Point defects in crystals that contain sulfur, calculated change in volume per atom and distance to the site's neighbours

Calculations with PET-OMat-S+D3(BJ) in UPET gave change in volume per atom and distance to the site's neighbours for 10 point defects in crystals that contain sulfur, as tabulated below.

<table>
<tr><th>crystal</th><th>crystal structure</th><th>defect</th><th>change in volume (%)</th><th>mean distance to neighbours (Å)</th></tr>
<tr><td>SnSeS</td><td>P2/m</td><td>I-doped, cell of 24 atoms</td><td>2.77</td><td>3.04</td></tr>
<tr><td>W4SeS7</td><td>Cm</td><td>P-doped, cell of 24 atoms</td><td>−0.37</td><td>2.45</td></tr>
<tr><td>AlGaCu2S4</td><td>I-4</td><td>Ge-doped, cell of 32 atoms</td><td>0.93</td><td>2.36</td></tr>
<tr><td>Sb2S3</td><td>Pnma</td><td>Bi-doped, cell of 40 atoms</td><td>1.90</td><td>2.98</td></tr>
<tr><td>Mo4Se3S5</td><td>Cm</td><td>12.5% Sc</td><td>1.05</td><td>2.52</td></tr>
<tr><td>BeGeS3</td><td>R3m</td><td>B-doped, cell of 35 atoms</td><td>0.86</td><td>2.62</td></tr>
<tr><td>TiPb2S6</td><td>P-3m1</td><td>Al-doped, cell of 36 atoms</td><td>−2.75</td><td>2.44</td></tr>
<tr><td>ZnCd2SeS2</td><td>Imm2</td><td>Br-doped, cell of 30 atoms</td><td>1.30</td><td>2.80</td></tr>
<tr><td>ZrHf3Se2S6</td><td>Cm</td><td>Br-doped, cell of 24 atoms</td><td>−0.03</td><td>2.77</td></tr>
<tr><td>MoSeS</td><td>P3m1</td><td>8.33% Br</td><td>0.26</td><td>2.60</td></tr>
</table>

The table shows a tendency for distance to the site's neighbours to be larger where change in volume per atom is larger. Compare Ge-doped AlGaCu2S4 and Br-doped ZrHf3Se2S6: Ge-doped AlGaCu2S4 has the larger change in volume per atom (0.93 %, −0.03 %), yet its distance to the site's neighbours of 2.36 Å is smaller than that of Br-doped ZrHf3Se2S6, 2.77 Å. At the top of the change in volume per atom range is I-doped SnSeS with 2.77 %. At the bottom is Al-doped TiPb2S6 with −2.75 %.